## Young's modulus and bulk modulus computed for a set of crystals that contain indium

This table gives computed Young's modulus and bulk modulus for 12 crystals that contain indium. The calculations used PBEsol+D3(BJ) as implemented in SIESTA 5.4.2.

| crystal | structure | Young's modulus (GPa) | bulk modulus (GPa) |
|---|---|---|---|
| GaInTe2 | R3m | 53.56 | 38.6 |
| InSb | zinc blende | 55.68 | 46.5 |
| In2AsP | P-4m2 | 75.98 | 63.8 |
| AlInAs2 | P3m1 | 81.54 | 67.5 |
| InP | zinc blende | 81.49 | 69.0 |
| InP | wurtzite | 82.26 | 69.3 |
| GaInAsP | Pmm2 | 94.89 | 72.0 |
| AlIn5P6 | P3m1 | 85.48 | 72.6 |
| MgZnIn4S8 | F-43m | 67.05 | 76.9 |
| AlInP2 | P3m1 | 95.04 | 78.3 |
| In3BP4 | P-43m | 105.43 | 85.0 |
| In2O3 | R-3c | 161.91 | 160.0 |

In most cases, the crystals with a higher Young's modulus also have a higher bulk modulus. The trend does not hold for AlInAs2 and MgZnIn4S8. AlInAs2 has a Young's modulus of 81.54 GPa, which is higher than the 67.05 GPa of MgZnIn4S8. Its bulk modulus of 67.5 GPa is still lower than the 76.9 GPa of MgZnIn4S8.